For 19 crystals of space group P3m1, the transverse speed of sound, elastic constant C44 and Young's modulus were calculated with PET-OMat-S in UPET, and the results are collected below.

| crystal | transverse speed of sound (km/s) | C44 (GPa) | Young's modulus (GPa) |
|---|---|---|---|
| Mn2Co5Pt3 | 2.3 | 31 | 179.5 |
| ZrMo2CN2 | 3.0 | 47 | 208.5 |
| ZrNb5CN5 | 4.4 | 137 | 396.2 |
| Sr4AlGa3Si4H4 | 3.3 | 43 | 99.9 |
| CoPtRuSi6 | 2.5 | 49 | 106.9 |
| TaWMoP3 | 3.7 | 181 | 338.1 |
| HfTaVC3 | 4.0 | 206 | 449.3 |
| Co5Ni2Cu | 3.1 | 68 | 218.2 |
| Ti2TaSiC4 | 3.4 | 66 | 175.0 |
| Cd3TeS2 | 1.7 | 11 | 38.2 |
| MgSnN2 | 3.5 | 50 | 151.3 |
| TaNbWC3 | 3.6 | 209 | 420.3 |
| SiSnC2 | 4.7 | 100 | 283.0 |
| Ni5Pd3Si2Ge2 | 2.0 | 46 | 94.3 |
| GeSn | 2.2 | 22 | 61.8 |
| Co2NiCu | 2.9 | 61 | 204.7 |
| AlBPN | 5.9 | 65 | 252.1 |
| Ga6PN5 | 3.9 | 74 | 204.4 |
| Al3CoAg | 3.4 | 64 | 155.3 |

Of the crystals in the table, AlBPN has the highest transverse speed of sound, at 5.9 km/s, while Cd3TeS2 has the lowest, at 1.7 km/s. On the whole, the transverse speed of sound is higher where the elastic constant C44 is higher, although the rule is not strict. One exception is TaNbWC3, which has a higher elastic constant C44 than AlBPN (209 GPa against 65 GPa) but a lower transverse speed of sound (3.6 km/s against 5.9 km/s). Co5Ni2Cu and MgSnN2 likewise break the trend: Co5Ni2Cu has the higher elastic constant C44 (68 GPa against 50 GPa), yet its transverse speed of sound of 3.1 km/s is lower than the 3.5 km/s found for MgSnN2.